Using VASP 6.6.1 and HSE03, we calculated the minimum direct gaps for 8 crystals that contain zirconium, and the table shows the results. These calculations start from structures that had already been relaxed with another method, PBE+D3(BJ). The mean atomic mass is simply worked out from the formula, not calculated like the other properties.

```
crystal     structure  minimum direct gap (eV)  mean atomic mass (u)
ZrHfSe4        P2_1/m                      0.8                    98
ZrSeS            P3m1                      1.3                    67
ZrSe2       CdI2 type                      1.5                    83
ZrTi3N4Cl4       Cmm2                      1.6                    36
ZrHf3Se5S3       P3m1                      1.7                    93
ZrS2        CdI2 type                      2.1                    52
ZrV2H2O6        P-3m1                      4.1                    26
ZrCl4            P2/c                      4.6                    47
```

Here minimum direct gap and mean atomic mass pull in opposite directions. Where the minimum direct gap is larger, the mean atomic mass is usually lower. The trend does not hold for ZrHf3Se5S3 and ZrSeS. With 1.7 eV against 1.3 eV, ZrHf3Se5S3 is the one whose minimum direct gap is larger, but its mean atomic mass is higher (93 u against 67 u). Averaged over the 4 crystals that contain selenium, the minimum direct gap is 1.3 eV. Averaged over all the others, it is 3.1 eV.